Below are the change in volume per atom, substitution energy, distance to the site's neighbours and density of states near the Fermi level of 11 rhenium-doped crystals. The values come from PBEsol calculations done in the unnamed plane-wave code, not from measurement.

| crystal | crystal structure | defect | change in volume (%) | substitution energy (eV) | mean distance to neighbours (Å) | DOS within 0.4 eV of the Fermi level (states/eV per atom) |
|---|---|---|---|---|---|---|
| Pd | fcc | Re-doped, cell of 27 atoms | −0.2 | −0.2 | 2.6962 | 1.5 |
| Ta | bcc | Re-doped, cell of 32 atoms | −0.7 | −0.9 | 2.7773 | 1.2 |
| Co | hcp | Re-doped, cell of 36 atoms | 0.5 | 0.3 | 2.4773 | 1.0 |
| AlRu | CsCl type | Re-doped, cell of 32 atoms | 0.5 | 0.9 | 2.5660 | 0.7 |
| W2B | I4/mcm | Re-doped, cell of 24 atoms | −0.4 | 0.1 | 2.7423 | 0.6 |
| Nb3Mo13 | Pm-3m | Re-doped, cell of 32 atoms | −0.2 | 0.0 | 2.7176 | 0.5 |
| Mn3Al10 | P6_3/mmc | Re-doped, cell of 26 atoms | 1.9 | 0.2 | 2.6388 | 0.5 |
| WN | WC type | Re-doped, cell of 36 atoms | 0.5 | 1.0 | 2.3160 | 0.4 |
| Ge | diamond | Re-doped, cell of 32 atoms | −0.2 | 3.2 | 2.3904 | 0.2 |
| CrSi2 | I4/mmm | Re-doped, cell of 27 atoms | 1.4 | 0.2 | 2.5357 | 0.2 |
| NbN | WC type | Re-doped, cell of 36 atoms | −0.6 | 2.9 | 2.1805 | 0.1 |

As a rule, the density of states near the Fermi level tends to be lower where the substitution energy is higher. An example that does not fit is Re-doped Co, whose substitution energy (0.3 eV) is higher than that of Re-doped Nb3Mo13 (0.0 eV), although its density of states near the Fermi level (1.0 states/eV per atom) is higher than that of Re-doped Nb3Mo13 (0.5 states/eV per atom). Re-doped Pd has the highest density of states near the Fermi level in the table, 1.5 states/eV per atom, and Re-doped NbN the lowest, 0.1 states/eV per atom.

For the defect energies, the defects are taken as neutral and the atoms are exchanged with the pure elements.